# Crystals that contain cobalt, calculated maximum atomic spin moment and maximum zone-centre phonon frequency without LO shift

For 13 crystals that contain cobalt, the table lists maximum atomic spin moment and maximum zone-centre phonon frequency without LO shift as calculated at the PBEsol level in VASP.

```
crystal  structure  max. spin moment of an atom (μB)  max. phonon at Γ, no LO shift (cm⁻¹)
ZnCoF4        Cmmm                              2.67                                 502.8
MnFe2Co       P4mm                              2.55                                 305.4
Al2CoO4     spinel                              2.53                                 752.6
Co2Ag       I4/mmm                              1.63                                 265.3
CoCu2Ag       P3m1                              1.67                                 259.5
Co2AgIr       Pmmm                              1.46                                 230.1
Fe3Co       P4/mmm                              2.52                                 287.1
NbCo2Pt     P4/mmm                              0.45                                 245.7
Co2Ni       I4/mmm                              1.59                                 269.6
TaCo2Sn    Heusler                              0.70                                 201.6
CoRu     CsCl type                              1.29                                 219.3
MnFeCo2       P2/m                              2.38                                 313.6
Mn2Co         Fmmm                              1.49                                 276.4
```

As a rule, a larger maximum atomic spin moment goes with a higher maximum zone-centre phonon frequency without LO shift in this table, with some exceptions. CoCu2Ag goes against this. Its maximum atomic spin moment is larger than that of Mn2Co (1.67 μB against 1.49 μB), yet its maximum zone-centre phonon frequency without LO shift is lower (259.5 cm⁻¹ against 276.4 cm⁻¹). CoRu and NbCo2Pt likewise go against the tendency. Although CoRu has the larger maximum atomic spin moment of the two, at 1.29 μB versus 0.45 μB for NbCo2Pt, its maximum zone-centre phonon frequency without LO shift of 219.3 cm⁻¹ is lower than that of NbCo2Pt, which is 245.7 cm⁻¹.